This covers 17 films with (11-20) faces that contain nitrogen. For each one the table gives minimum direct gap, mean nearest-neighbour distance and electron affinity, calculated with PBEsol in VASP.

| crystal | crystal structure | film | minimum direct gap (eV) | mean nearest-neighbour distance (Å) | electron affinity (eV) |
|---|---|---|---|---|---|
| AlIn3N4(11-20) | P3m1 | 6.9 Å | 0.766 | 2.0014 | 4.684 |
| GaInN2(11-20) | – | 7 Å, Ga at the surface | 0.894 | 1.9321 | 4.832 |
| Y2AlInN4(11-20) | P3m1 | 3.6 Å | 1.473 | 1.9900 | 2.308 |
| Y2ScInN4(11-20) | R-3m | 8.4 Å | 0.578 | 2.2183 | 2.854 |
| AlGaAsN(11-20) | P3m1 | 7.1 Å | 0.515 | 2.0024 | 4.491 |
| ScAlN2(11-20) | P3m1 | 6.7 Å | 2.273 | 1.8887 | 2.169 |
| MgSnN2(11-20) | R3m | 6.8 Å | 0.409 | 2.0065 | 4.710 |
| AlN(11-20) | P6_3/mmc | 9.9 Å | 2.080 | 1.8895 | 2.665 |
| ZnSiN2(11-20) | R3m | 6.1 Å | 1.507 | 1.7497 | 4.248 |
| InAlN2(11-20) | R3m | 6.6 Å | 1.213 | 1.9006 | 4.330 |
| In3AsPN(11-20) | P3m1 | 6.0 Å | 0.680 | 2.3402 | 4.530 |
| Y2ScBiN4(11-20) | – | 8 Å, Bi at the surface | 1.394 | 2.1685 | 1.930 |
| GaAlN2(11-20) | P3m1 | 4.7 Å | 1.599 | 1.8425 | 3.914 |
| In2AsN(11-20) | R3m | 3.9 Å | 1.506 | 2.2018 | 3.929 |
| ScAl3N4(11-20) | P3m1 | 6.4 Å | 2.647 | 1.8552 | 2.536 |
| Cd3Hg2Ge5N10(11-20) | – | 8 Å, Hg at the surface | 0.447 | 1.9062 | 5.101 |
| Al2GaN3(11-20) | P-3m1 | 7.3 Å | 0.221 | 1.9692 | 4.361 |

Crystals with a larger electron affinity mostly have a smaller minimum direct gap. It's a tendency, not a rule. It doesn't hold for every pair. GaInN2(11-20) has an electron affinity of 4.832 eV and Al2GaN3(11-20) one of 4.361 eV. Still, the minimum direct gap of GaInN2(11-20) (0.894 eV) is larger than that of Al2GaN3(11-20) (0.221 eV). Group the crystals by whether they contain scandium. The 4 that do have a mean minimum direct gap of 1.723 eV. The others come to 1.024 eV.